Calculated net spin moments per atom are given for 10 crystals that contain aluminium. The calculations used r2SCAN+rVV10 and were run in VASP. The crystal structures had been relaxed with PBEsol before these calculations. Mean atomic masses in the table are derived from the formulae, not from the calculations.

| crystal | structure | net moment per atom (μB) | mean atomic mass (u) |
|---|---|---|---|
| AlCo2Pt | Pmmm | 0.796 | 84.98 |
| AlFeCu3Pd3 | P-4m2 | 0.474 | 74.09 |
| AlCoRu | Cmcm | 0.840 | 62.33 |
| La2AlFeS6 | Fm-3m | 0.415 | 55.30 |
| Mn2AlCu | Pmmm | 1.615 | 50.10 |
| Al2Fe6Si3Sn | P3m1 | 0.830 | 49.33 |
| DyAlO3 | R-3c | 1.000 | 47.50 |
| AlFe2BiO6 | R3 | 0.600 | 44.36 |
| Al4FeHgO8 | F-43m | 0.286 | 35.17 |
| AlFe2B2 | Cmmm | 0.586 | 32.06 |

At the upper end of the net spin moment per atom range is Mn2AlCu with 1.615 μB. At the lower end is Al4FeHgO8 with 0.286 μB. Within this set, the net spin moment per atom does not follow the mean atomic mass in any evident way. The mean net spin moment per atom is 0.532 μB over the 6 crystals that contain iron and 1.063 μB over all other entries.